# Lattice parameter a and density for crystals of space group I-42m that contain sulfur

For 14 crystals of space group I-42m that contain sulfur, the table lists lattice parameter a and density as calculated at the MACE-MPA-0 level in MACE.

```
crystal,a (Å),density (g/cm³)
Zr2HfTiS8,6.205,4.459
ZnGa2S4,5.262,3.649
TiZnCu2S4,5.416,3.922
GaCd2CuS4,5.650,4.466
CoAg2SnS4,7.860,4.762
Li4TiS4,5.926,1.769
TiCu4S4,5.421,4.524
BeCd3S4,5.686,4.379
FeCu2SnS4,5.463,4.434
MnAu2SnS4,5.733,6.304
CoCu2SiS4,5.221,4.012
MnCu2SnS4,5.523,4.323
MnAg2SnS4,5.666,4.495
Na2SrGeS4,7.216,2.843
```

I find the largest value of lattice parameter a for CoAg2SnS4, 7.860 Å, and the smallest for CoCu2SiS4, 5.221 Å. The density and the lattice parameter a do not follow each other in any clear way here.

I find a mean lattice parameter a of 5.449 Å for the 6 crystals that contain copper and of 6.194 Å for the remainder. The series MnCu2SnS4 5.523 Å, MnAg2SnS4 5.666 Å, MnAu2SnS4 5.733 Å changes only one element, down the group, and the lattice parameter a increases each time.